### Crystals of space group Im-3m that contain lead: lattice parameter a and band gap

The lattice parameter a and band gap of 12 crystals of space group Im-3m that contain lead fill the table below. None of these numbers is measured. VASP 6.6.1 computes them all with r2SCAN.

```
crystal	a (Å)	band gap (eV)
Cs4Cd3PbBr12	11.277	2.401
Cs3RbPb4Br12	11.864	2.042
Sr3CaPb12	9.986	0.000
Cs4CdPb3Br12	11.679	1.990
Cs4GePb3Br12	11.684	1.688
SrCa3Pb12	9.894	0.000
Cs4CaPb3Br12	11.776	2.841
In3Pd12Pb	8.048	0.000
Cs4SnPb3Br12	11.820	1.613
InPd12Pb3	8.121	0.000
Cs4Sn3PbBr12	11.711	0.950
CsRb3Pb4Br12	11.847	2.034
```

The largest lattice parameter a belongs to Cs3RbPb4Br12 (11.864 Å) and the smallest to In3Pd12Pb (8.048 Å). Crystals with a larger lattice parameter a mostly have a larger band gap as well. The trend does not hold for Cs4SnPb3Br12 and Cs4Cd3PbBr12. The lattice parameter a of Cs4SnPb3Br12 (11.820 Å) exceeds that of Cs4Cd3PbBr12 (11.277 Å), while the band gap of Cs4SnPb3Br12 (1.613 eV) is smaller than the 2.401 eV of Cs4Cd3PbBr12. Split the table in two: 8 crystals contain bromine and average a lattice parameter a of 11.707 Å, and the remaining ones average 9.012 Å.

Some of these crystals exist only on paper, and calculations of this kind do not reveal which of them can be made.